Point defects in crystals that contain titanium: change in volume per atom, distance to the site's neighbours and density of states near the Fermi level

The table lists the change in volume per atom, distance to the site's neighbours and density of states near the Fermi level of 8 point defects in crystals that contain titanium, calculated with r2SCAN in the unnamed plane-wave code.

\begin{tabular}{lrrrrr}
\hline
crystal & crystal structure & defect & change in volume (\%) & mean distance to neighbours (Å) & DOS within 0.4 eV of the Fermi level (states/eV per atom) \\
\hline
Ti2In5 & P4/mbm & Zr-doped, cell of 28 atoms & 1.372 & 3.06 & 0.62 \\
TiAu & P4/nmm & 25\% Ag & -0.097 & 2.99 & 0.54 \\
TiAl & C2/m & Nb-doped, cell of 36 atoms & 0.268 & 2.86 & 0.62 \\
TiTaSi2 & P-6m2 & Nb-doped, cell of 36 atoms & 0.093 & 2.81 & 0.46 \\
TiRu & CsCl type & 6.25\% Mn & -0.126 & 2.69 & 0.30 \\
TiCoSi & P-62m & Ga-doped, cell of 27 atoms & 0.783 & 2.52 & 0.62 \\
HfTi2NbN4 & C2/m & 16.7\% Zr & 0.140 & 2.23 & 0.38 \\
TiTa3C4 & Pm-3m & B-doped, cell of 32 atoms & 0.570 & 2.22 & 0.29 \\
\hline
\end{tabular}

Crystals with a larger distance to the site's neighbours mostly have a higher density of states near the Fermi level as well. Compare TiAu with 25% Ag with Ga-doped TiCoSi: TiAu with 25% Ag has the larger distance to the site's neighbours (2.99 Å versus 2.52 Å) but the lower density of states near the Fermi level (0.54 states/eV per atom versus 0.62 states/eV per atom).